Calculated outward shift of the neighbours, maximum shift of a host atom and defect formation energy of point defects in crystals that contain bismuth

For 9 point defects in crystals that contain bismuth, the outward shift of the neighbours, maximum shift of a host atom and defect formation energy given below were calculated with PBEsol, using GPAW.

| crystal | crystal structure | defect | mean outward shift of neighbours (Å) | max. shift of a host atom (Å) | defect formation energy (eV) |
|---|---|---|---|---|---|
| Y2NiPdBi2 | R3m | Ni-on-Pd antisite, cell of 24 atoms | -0.05 | 0.060 | 0.747 |
| AgBiSe2 | R-3m | Ag-on-Bi antisite, cell of 28 atoms | -0.06 | 0.091 | 1.179 |
| YNiBi | half-Heusler | Ni-on-Y antisite, cell of 24 atoms | -0.15 | 0.154 | 4.345 |
| Na6TlBi | R-3m | Tl vacancy, cell of 31 atoms | 0.01 | 0.199 | 0.521 |
| BiSb3Te3Se3 | – | Se vacancy (next to 2 Bi and 4 Sb), sheet, cell of 19 atoms | -0.12 | 0.210 | 1.904 |
| InBiSe3 | – | Se vacancy (next to 2 Bi and 1 In), sheet, cell of 19 atoms | 0.01 | 0.352 | 1.486 |
| Ga3Bi2As | Imm2 | Bi-on-Ga antisite (next to 2 As and 2 Bi), cell of 30 atoms | 0.29 | 0.410 | 1.040 |
| Al4Bi2O9 | Pbam | Bi vacancy, cell of 29 atoms | 0.24 | 0.589 | 7.060 |
| ScBiTe2Se | – | Bi vacancy, sheet, cell of 19 atoms | 0.01 | 0.694 | 1.590 |

The outward shift of the neighbours ranges from -0.15 Å for the Ni-on-Y antisite in YNiBi to 0.29 Å for the Bi-on-Ga antisite in Ga3Bi2As. The maximum shift of a host atom and the outward shift of the neighbours tend to increase together across the table. Although the Ni-on-Y antisite in YNiBi has a larger maximum shift of a host atom than the Ni-on-Pd antisite in Y2NiPdBi2 (0.154 Å and 0.060 Å), its outward shift of the neighbours of -0.15 Å is smaller than the -0.05 Å of the Ni-on-Pd antisite in Y2NiPdBi2. Only neutral defects are treated, and the energies assume that atoms are exchanged with the pure elements.